### Calculated band gaps of crystals of space group P3m1

The band gaps given here for 9 crystals of space group P3m1 are calculated values, obtained with GLLB-SC in GPAW. The crystal structures had previously been relaxed with r2SCAN. The mean atomic mass follows from the composition and is therefore not a calculated result.

| crystal | mean atomic mass (u) | band gap (eV) |
|---|---|---|
| MgCdHgTe3 | 120 | 0.840 |
| ZnCd3Te4 | 114 | 1.292 |
| Cd3HgSe2S2 | 95 | 0.962 |
| ZnCd3Se4 | 90 | 1.461 |
| MgZnTe2 | 86 | 2.168 |
| Zn2PI | 72 | 1.728 |
| ZnCd3S4 | 66 | 2.474 |
| Mg2SeS | 40 | 5.301 |
| AlGa2N3 | 35 | 3.815 |

A higher mean atomic mass is in general accompanied by a smaller band gap. The tendency is not followed by ZnCd3Te4 and Cd3HgSe2S2. Although the mean atomic mass of ZnCd3Te4 is higher (114 u against 95 u), its band gap is larger than that of Cd3HgSe2S2 (1.292 eV against 0.962 eV). A mean band gap of 1.406 eV is found for the 5 crystals that contain cadmium. The others average 3.253 eV.